We calculated the change in volume per atom and distance to the site's neighbours of 7 yttrium-doped crystals that contain oxygen with MACE-MPA-0. The calculations used MACE. The table gives the results.

| crystal | crystal structure | defect | change in volume (%) | mean distance to neighbours (Å) |
|---|---|---|---|---|
| Zn3CdO4 | Pm | Y-doped, cell of 32 atoms | 3.2 | 2.1585 |
| WO3 | P4/nmm | Y-doped, cell of 32 atoms | 5.8 | 2.1645 |
| Zn5CdO6 | P3m1 | Y-doped, cell of 36 atoms | 2.8 | 2.1966 |
| ZrHf3O8 | Pmm2 | Y-doped, cell of 24 atoms | 4.1 | 2.2679 |
| MgO2 | Pa-3 | Y-doped, cell of 48 atoms | 2.0 | 2.2704 |
| Sc6TeO12 | R-3 | Y-doped, cell of 38 atoms | 1.7 | 2.2718 |
| ZrSiO4 | I4_1/amd | Y-doped, cell of 48 atoms | 1.6 | 2.3384 |

The distance to the site's neighbours ranges from 2.1585 Å for Y-doped Zn3CdO4 to 2.3384 Å for Y-doped ZrSiO4. In most cases, a larger distance to the site's neighbours goes with a smaller change in volume per atom. Y-doped WO3 and Y-doped Zn3CdO4 go against this trend. The distance to the site's neighbours of Y-doped WO3 is larger (2.1645 Å against 2.1585 Å). Yet its change in volume per atom is larger: 5.8 % against 3.2 %.